### Crystals of three elements: band gaps

This table gives 8 crystals of three elements with their band gaps, calculated in Elk 10.4.9 with PBE. The mean atomic mass column comes from the formula, not from the calculations.

\begin{tabular}{lrr}
\hline
crystal & mean atomic mass (u) & band gap (eV) \\
\hline
NaAlO2 (R-3m) & 20.49 & 4.74 \\
PbTiO3 (P4mm) & 60.61 & 1.94 \\
MgZnO2 (P3m1) & 30.42 & 1.74 \\
Al2AsP (P-4m2) & 39.96 & 1.27 \\
TiTa2Si6 (C222) & 64.25 & 0.00 \\
ScGe4Sn3 (Pm-3m) & 86.45 & 0.00 \\
AlRu2W (Heusler) & 103.24 & 0.00 \\
TiMoN2 (R-3m) & 42.96 & 0.00 \\
\hline
\end{tabular}

Band gap averages 2.81 eV over the 3 crystals that contain oxygen and 0.25 eV over the remaining ones. Crystals with a higher mean atomic mass mostly have a smaller band gap, with some exceptions. One exception: the mean atomic mass of PbTiO3 is higher than that of Al2AsP, 60.61 u against 39.96 u, yet its band gap, 1.94 eV, is larger than 1.27 eV.